The table below lists 7 point defects in crystals that contain gallium with their defect formation energy and maximum gap near the Fermi level, all calculated with PBE in SIESTA.

| crystal | crystal structure | defect | defect formation energy (eV) | max. gap near the Fermi level (eV) |
|---|---|---|---|---|
| ScAl2GaO6 | R3 | Al interstitial, cell of 41 atoms | 3.93 | 2.7 |
| AlGa2Sb2As | Imm2 | Sb-on-As antisite, cell of 30 atoms | 0.45 | 0.3 |
| GaIn5P6 | P3m1 | Ga interstitial, cell of 37 atoms | 2.41 | 0.4 |
| Ga2SbP | P-4m2 | Sb vacancy, cell of 31 atoms | 1.54 | 0.2 |
| AlGa3InSb5 | Imm2 | Sb vacancy (site 3 of 5), cell of 29 atoms | 2.89 | 0.3 |
| Al3GaO6 | R-3 | Al vacancy (site 1 of 2), cell of 39 atoms | 12.03 | 4.3 |
| GaGeTe | – | Ge-on-Te antisite, sheet, cell of 24 atoms | 1.75 | 0.4 |

There is a tendency for a larger maximum gap near the Fermi level to come with a higher defect formation energy, with some exceptions. For the Ge-on-Te antisite in GaGeTe against the Sb vacancy in AlGa3InSb5 it works the other way: the larger maximum gap near the Fermi level belongs to the Ge-on-Te antisite in GaGeTe (0.4 eV against 0.3 eV), but the defect formation energy of the Ge-on-Te antisite in GaGeTe is lower (1.75 eV against 2.89 eV). If we take only the 3 crystals that contain antimony, the mean defect formation energy is 1.63 eV. For the rest it is 5.03 eV.